The table lists the effective electron mass and density of 12 crystals that contain indium. All values were calculated with optB88-vdW in SIESTA.

```
crystal             electron mass (mₑ)  density (g/cm³)
Ga2InN3 (I-4m2)                   0.07            6.171
Ga3InSeS3 (P3m1)                  0.14            4.209
Mg2InAgSe4 (I-42m)                0.14            4.367
InPO3 (R3m)                       0.15            5.272
AlGaIn2O6 (Cm)                    0.19            5.751
Al2GaInN4 (Pm)                    0.21            4.985
Zn2InPN4 (I-4)                    0.23            5.754
Y6ScInN8 (P2/m)                   0.24            5.903
AlInO3 (R32)                      0.24            5.714
Ga3InB2N6 (P3m1)                  0.27            5.615
Sc2GaInO6 (R3)                    0.43            5.219
Sc2InN3 (P-3m1)                   0.52            5.664
```

In this table the effective electron mass and the density show no clear relation. The effective electron mass is largest for Sc2InN3, 0.52 mₑ, and smallest for Ga2InN3, 0.07 mₑ.

Whether each crystal can be made remains open. Some appear only on paper.